This entry covers 17 crystals that contain indium. Their Poisson's ratio and elastic constant C33 come from PBEsol calculations run in the unnamed code.

```
crystal              Poisson's ratio  C33 (GPa)
InTlTe2 (I4/mcm)                0.26      61.99
In6Rh (P4/mmm)                  0.46      62.28
AlIn3N4 (R3m)                   0.32     292.91
AlIn4Sb5 (R3m)                  0.29      82.80
GaIn6P7 (R3m)                   0.29     130.98
InAg6Sn (P-6m2)                 0.36     166.20
GaInAg2S4 (I-4)                 0.37      80.28
ScIn5N6 (P3m1)                  0.33     203.04
GaInAs2 (P3m1)                  0.28     129.46
NbInO4 (I-4m2)                  0.40     177.15
Ba3In2O5F2 (I4/mmm)             0.33     129.77
AlInAsP (P3m1)                  0.29     140.51
Al2In3P5 (R3m)                  0.29     141.31
AlGaInAs3 (P6_3mc)              0.28     136.95
AlIn4N5 (R3m)                   0.32     281.85
Y4InN5 (R-3m)                   0.24     322.15
Y3Sc2InP6 (P3m1)                0.27     152.85
```

The highest Poisson's ratio belongs to In6Rh, and the lowest to Y4InN5. The elastic constant C33 and the Poisson's ratio vary largely independently of each other across the table.